**Computed values of density and mean nearest-neighbour distance for crystals that contain boron**

The following table contains calculated density and mean nearest-neighbour distance for 15 crystals that contain boron. The calculations used r2SCAN as implemented in GPAW.

\begin{tabular}{lrrr}
\hline
crystal & structure & density (g/cm³) & mean nearest-neighbour distance (Å) \\
\hline
CoW2B2 & Immm & 14.608 & 2.0932 \\
CeRh3B & Pm-3m & 10.144 & 2.2858 \\
YRh3B & Pm-3m & 9.252 & 2.2659 \\
InCu2BTe4 & I-4 & 6.150 & 2.4396 \\
InBN2 & P-6m2 & 5.490 & 1.9416 \\
Ga5BAs6 & P3m1 & 5.230 & 2.3584 \\
CeB6 & Pm-3m & 4.885 & 1.8351 \\
LaBC & I4mm & 4.712 & 1.8011 \\
AlBAs2 & P3m1 & 4.271 & 2.2014 \\
AlB3N4 & P-43m & 3.431 & 1.6387 \\
AlBN2 & P-4m2 & 3.380 & 1.6959 \\
AlB2AsP2 & P3m1 & 3.372 & 2.0746 \\
ScAlBN3 & P-3m1 & 3.363 & 1.7579 \\
AlBN2 & P3m1 & 3.317 & 1.6412 \\
B3PN2 & Imm2 & 3.279 & 1.6419 \\
\hline
\end{tabular}

In general, the mean nearest-neighbour distance is larger where the density is higher. Although CoW2B2 has a higher density than Ga5BAs6 (14.608 g/cm³ and 5.230 g/cm³), its mean nearest-neighbour distance of 2.0932 Å is smaller than the 2.3584 Å of Ga5BAs6. The mean nearest-neighbour distance is largest for InCu2BTe4, at 2.4396 Å, and smallest for AlB3N4, at 1.6387 Å.